### Table of density and formation energy for crystals of four elements

This table covers 13 crystals of four elements. It gives their density and formation energy, calculated with PW91. The program was VASP.

| crystal | density (g/cm³) | formation energy (eV/atom) |
|---|---|---|
| YAlAsP (Pmm2) | 3.40 | -0.72 |
| TaIr6SiGe (P-6) | 17.80 | -0.21 |
| VSnPbC (P3m1) | 7.56 | 0.75 |
| ZrHfTiO6 (P3m1) | 7.27 | -3.29 |
| KIn2AgSe4 (I-4) | 4.47 | -0.62 |
| SrAl2B2S7 (R32) | 1.98 | -0.93 |
| Sr2TiNbSe6 (P4/mmm) | 4.99 | -1.19 |
| Al4NiRhRu2 (R-3m) | 7.43 | -0.81 |
| LaYAl2O6 (P4/mmm) | 5.90 | -3.36 |
| LaYSc2O6 (P4/mmm) | 5.20 | -3.30 |
| HfTiPb2O6 (Amm2) | 8.85 | -2.54 |
| HfTiMoN3 (P3m1) | 9.59 | -1.23 |
| Zn4SnTe4Se (P4mm) | 5.61 | -0.04 |

The density is highest for TaIr6SiGe, 17.80 g/cm³, and lowest for SrAl2B2S7, 1.98 g/cm³. There is no clear link between the formation energy and the density in these data.

PW91 usually gives volumes slightly larger than measured. Densities are therefore slightly too low.